Calculated density of states near the Fermi level and Fermi velocity of crystals that contain titanium

The table lists the density of states near the Fermi level and Fermi velocity of 8 crystals that contain titanium, calculated with WC in Elk. Before these calculations, we relax all crystal structures with PBEsol. We take the mean atomic mass from the formula, not from the calculations.

```
crystal,structure,DOS within 0.2 eV of the Fermi level (states/eV per atom),mean Fermi velocity (×10⁵ m/s),mean atomic mass (u)
TiRh3,Cu3Au type,0.9,4.21,89
TiMo,R-3m,1.2,4.18,72
TiNbGe2,R-3m,0.6,3.45,72
TiTaSi2,P-6m2,0.4,6.59,71
TiNbSi2,R-3m,0.6,3.58,49
TiNbN2,P-6m2,0.6,2.44,42
TiNbC2,R-3m,0.3,6.21,41
TiCrC2,R-3m,0.5,2.91,31
```

Crystals with a higher mean atomic mass mostly have a higher density of states near the Fermi level as well. Counter to this tendency, the density of states near the Fermi level of TiTaSi2 (0.4 states/eV per atom) is lower than that of TiNbN2 (0.6 states/eV per atom), even though the mean atomic mass of TiTaSi2 is higher (71 u vs 42 u).

A close match in mean atomic mass (72 u for TiMo, 71 u for TiTaSi2) comes with a clear difference in density of states near the Fermi level (1.2 states/eV per atom for TiMo, 0.4 states/eV per atom for TiTaSi2). The highest density of states near the Fermi level belongs to TiMo (1.2 states/eV per atom), the lowest to TiNbC2 (0.3 states/eV per atom).